For 17 crystals that contain caesium we calculated the maximum zone-centre phonon frequency without LO shift, Young's modulus and elastic constant C33 with PET-OMat-S in UPET 0.3.1, and the table collects the results. Keep in mind that the mean atomic mass comes from the formula, not from the calculations.

\begin{tabular}{lrrrrr}
\hline
crystal & structure & max. phonon at Γ, no LO shift (cm⁻¹) & Young's modulus (GPa) & mean atomic mass (u) & C33 (GPa) \\
\hline
CsRbAu2 & P4/mmm & 80 & 17.06 & 153 & 19.9 \\
CsRbICl & P4mm & 90 & 10.81 & 95 & 9.8 \\
Cs2SnPbI6 & P4/m & 107 & 16.10 & 135 & 35.4 \\
CsKAu2 & P4/mmm & 116 & 15.82 & 141 & 14.7 \\
Cs2LuAuI6 & P4/mmm & 136 & 9.57 & 140 & 8.2 \\
CsNaAu2 & P4/mmm & 142 & 22.94 & 137 & 46.1 \\
CsK3Cl4 & R-3m & 176 & 20.61 & 49 & 23.6 \\
Cs2Rb2PCl & R-3m & 176 & 12.24 & 84 & 11.5 \\
CsCd4P3 & P4/mmm & 248 & 36.84 & 84 & 40.1 \\
CsRbCa2Cl6 & P4/mmm & 250 & 32.66 & 51 & 52.0 \\
CsFeNiAs2 & I-4m2 & 285 & 54.74 & 79 & 52.2 \\
Cs2CrAgCl6 & P-3m1 & 292 & 10.21 & 64 & 26.2 \\
Cs2NiBrCl5 & I4mm & 334 & 11.09 & 65 & 17.3 \\
CsMg4P3 & P4/mmm & 351 & 46.16 & 40 & 41.0 \\
CsLiCoF4 & P4/mmm & 473 & 24.61 & 39 & 42.4 \\
CsYCr2O6 & P4/mmm & 556 & 149.03 & 42 & 280.1 \\
Cs4CrPtF12 & R-3m & 602 & 15.08 & 56 & 21.8 \\
\hline
\end{tabular}

The Young's modulus and the elastic constant C33 mostly go up together here. Where the Young's modulus is higher, the elastic constant C33 is usually higher too. CsKAu2 and Cs2CrAgCl6 go against the trend. CsKAu2 has the higher Young's modulus of the two (15.82 GPa versus 10.21 GPa), but its elastic constant C33 of 14.7 GPa is lower than the 26.2 GPa we get for Cs2CrAgCl6. If you scan the elastic constant C33 column, the top value belongs to CsYCr2O6 with 280.1 GPa and the bottom value to Cs2LuAuI6 with 8.2 GPa. Group the crystals into those that contain chromium, 3 of them, and the others. The mean elastic constant C33 is 109.4 GPa for the first group and 29.6 GPa for the second.